The table lists the band gap and effective hole mass of 6 crystals that contain copper, calculated at the TASK level with GPAW. Prior to these calculations, all structures had been relaxed using r2SCAN. The mean atomic mass is not a computed quantity but follows directly from the chemical formula.

```
crystal              band gap (eV)  hole mass (mₑ)  mean atomic mass (u)
NaGa2CuTe4 (I-42m)             0.6            0.37                 92.05
InCu2BTe4 (I-4)                1.3            0.24                 95.39
GaCuSiSe4 (I-4)                2.4            0.58                 68.18
Cu4Hg2GeSnS8 (Amm2)            0.5            0.33                 68.95
K2CuSb (Cmcm)                  1.9            1.88                 65.88
CdCuAgSnSe4 (I-4)              0.4            0.21                 89.80
```

With some exceptions, the crystals with a larger band gap also show a larger effective hole mass. This tendency is not without exceptions. Although InCu2BTe4 has the larger band gap (1.3 eV against 0.6 eV for NaGa2CuTe4), its effective hole mass of 0.24 mₑ is smaller than that of NaGa2CuTe4, 0.37 mₑ.